### Distance to the site's neighbours, substitution energy and change in volume per atom across aluminium-doped crystals that contain arsenic

What we had here were 11 aluminium-doped crystals that contain arsenic, and for each of them we calculated the distance to the site's neighbours, substitution energy and change in volume per atom with MACE-MPA-0, using MACE.

| crystal | crystal structure | defect | mean distance to neighbours (Å) | substitution energy (eV) | change in volume (%) |
|---|---|---|---|---|---|
| Si3As4 | P31c | Al-doped, cell of 28 atoms | 2.48 | -0.63 | 0.6 |
| BeCdGe2As4 | I-4 | Al-doped, cell of 40 atoms | 2.48 | -0.55 | -1.1 |
| Ga3AsP2 | P3m1 | Al-doped, cell of 24 atoms | 2.40 | -0.38 | 0.0 |
| BeSnAsP | Cc | Al-doped, cell of 32 atoms | 2.41 | -0.33 | 1.8 |
| In4SbAsP2 | R3m | Al-doped, cell of 32 atoms | 2.54 | -0.32 | -1.6 |
| GaAs | wurtzite | Al-doped, cell of 48 atoms | 2.48 | -0.29 | 0.0 |
| Be2SiGeAs4 | I-4 | Al-doped, cell of 40 atoms | 2.46 | -0.28 | 1.0 |
| ZnSiAsP | Cc | Al-doped, cell of 32 atoms | 2.41 | -0.25 | 1.0 |
| KHgAs | P6_3/mmc | Al-doped, cell of 24 atoms | 2.50 | 0.17 | -1.5 |
| BaRh2As2 | I4/mmm | Al-doped, cell of 25 atoms | 2.46 | 0.38 | -1.0 |
| Mn3Ni3AsP2 | P-6 | Al-doped, cell of 27 atoms | 2.43 | 1.18 | 1.8 |

We saw distance to the site's neighbours run against change in volume per atom in the main, so that a larger change in volume per atom usually went with a smaller distance to the site's neighbours. One exception was Al-doped Be2SiGeAs4 against Al-doped Ga3AsP2. Al-doped Be2SiGeAs4 had the larger change in volume per atom (1.0 % against 0.0 %), yet its distance to the site's neighbours was larger, 2.46 Å against 2.40 Å. The defects were neutral, and their energies were for atoms exchanged with the pure elements.